In this example, 17 crystals that contain zinc are compared. Their density, minimum direct gap and volume per atom were calculated with PBEsol, using VASP 6.6.1.

| crystal | structure | density (g/cm³) | minimum direct gap (eV) | volume per atom (Å³) |
|---|---|---|---|---|
| Sr2Zn3As2O2 | I4/mmm | 5.93 | 0.70 | 17.2 |
| Sc2Zn3O6 | R3m | 4.76 | 1.95 | 12.1 |
| Mg2Zn2OF6 | Pmmn | 4.39 | 3.68 | 10.6 |
| Zn3CdTeSe3 | Cm | 5.55 | 0.31 | 25.1 |
| ScZn2PN4 | I-4 | 4.85 | 3.11 | 11.3 |
| Zn5Te4Se | I-4m2 | 5.68 | 1.09 | 26.8 |
| Zn3BeO4 | P3m1 | 5.26 | 1.23 | 10.6 |
| Zn3Bi2S2Cl8 | C2/m | 4.54 | 2.76 | 23.4 |
| MgZn6CdO8 | Cm | 5.52 | 0.76 | 12.3 |
| Zn4Se3S | P-6m2 | 5.03 | 0.28 | 21.9 |
| Zn2InAgTe4 | I-42m | 5.90 | 0.55 | 30.4 |
| MgZr2ZnO6 | Cm | 5.60 | 2.76 | 10.9 |
| Zn3Sb2O8 | P2_1/c | 5.42 | 1.21 | 13.4 |
| Ba2ZnAs2 | Ibam | 5.50 | 0.66 | 29.6 |
| MgZnS2 | Cm | 3.06 | 2.72 | 20.9 |
| Sr2ZnWO6 | P2_1/c | 6.94 | 3.15 | 12.4 |
| ZnCd3Se4 | Pm | 5.59 | 0.59 | 26.7 |

Of all crystals in the table, Mg2Zn2OF6 has the largest minimum direct gap, 3.68 eV, while Zn4Se3S has the smallest minimum direct gap, 0.28 eV. When the crystals are compared in pairs, the one with the larger minimum direct gap usually has the smaller volume per atom. The trend does not hold everywhere. Compared with MgZn6CdO8, Zn3Bi2S2Cl8 has a larger minimum direct gap (2.76 eV against 0.76 eV), but its volume per atom is larger (23.4 Å³ against 12.3 Å³). If only the 4 crystals that contain selenium are considered, a mean minimum direct gap of 0.57 eV is obtained, compared with 1.94 eV for the remaining crystals. Clearly different values of volume per atom are obtained for MgZr2ZnO6 (10.9 Å³) and MgZnS2 (20.9 Å³), even though their minimum direct gap is nearly the same (2.76 eV and 2.72 eV).